This table holds calculated values of the band gap and effective electron mass for 9 crystals that contain selenium, obtained with GLLB-SC in GPAW. A relaxation with PBE+D3(BJ) provides the crystal structures used here. We take the mean atomic mass directly from the formula rather than from the calculations.

| crystal | structure | band gap (eV) | electron mass (mₑ) | mean atomic mass (u) |
|---|---|---|---|---|
| MgPbSeS | P3m1 | 0.886 | 0.256 | 85.6 |
| ZnPbSeS | P3m1 | 0.591 | 0.145 | 95.9 |
| BiSeCl | Pnma | 2.959 | 0.388 | 107.8 |
| CuSbP2Se6 | P-31c | 1.502 | 0.185 | 72.1 |
| AuAsP2Se7 | C2 | 1.166 | 0.439 | 80.6 |
| ZrSnSe3S | P3m1 | 1.067 | 0.422 | 79.8 |
| Ga4Se3S | P-6m2 | 1.532 | 0.207 | 68.5 |
| W3MoTe4Se4 | Pmm2 | 1.112 | 0.610 | 122.8 |
| MoSeS | P-6m2 | 0.954 | 0.592 | 69.0 |

The effective electron mass ranges from 0.145 mₑ for ZnPbSeS to 0.610 mₑ for W3MoTe4Se4. The table shows no clear relation between the effective electron mass and the mean atomic mass.